**Crystals that contain strontium: minimum direct gap and effective hole mass**

Listed below are 12 crystals that contain strontium. For each, the minimum direct gap and effective hole mass were obtained by calculation with PBE+D3(BJ) in CP2K. Not all of these crystals are necessarily accessible in practice. Calculations of this kind do not settle the question, and some of the crystals exist only on paper.

```
crystal,structure,minimum direct gap (eV),hole mass (mₑ)
K4SrSe2F2,P4/mmm,1.23,2.33
BaSrCl2F2,Imma,5.65,1.75
SrSeS,Cc,0.86,1.13
BaSrMgTeO6,F-43m,1.59,1.13
SrCuBiO3,Cmcm,1.54,1.11
SrCl2,fluorite,5.55,1.06
SrCaPI,Pmm2,1.13,0.96
SrIF,P4/nmm,4.41,0.87
SrSnS3,Pnma,0.97,0.84
Sr2SeO,R-3m,2.30,0.51
SrLi4Se2F2,P4/mmm,1.53,0.37
SrH2,fluorite,2.93,0.33
```

Within this table, the effective hole mass and the minimum direct gap show no clear relation. The effective hole mass ranges from 0.33 mₑ for SrH2 to 2.33 mₑ for K4SrSe2F2.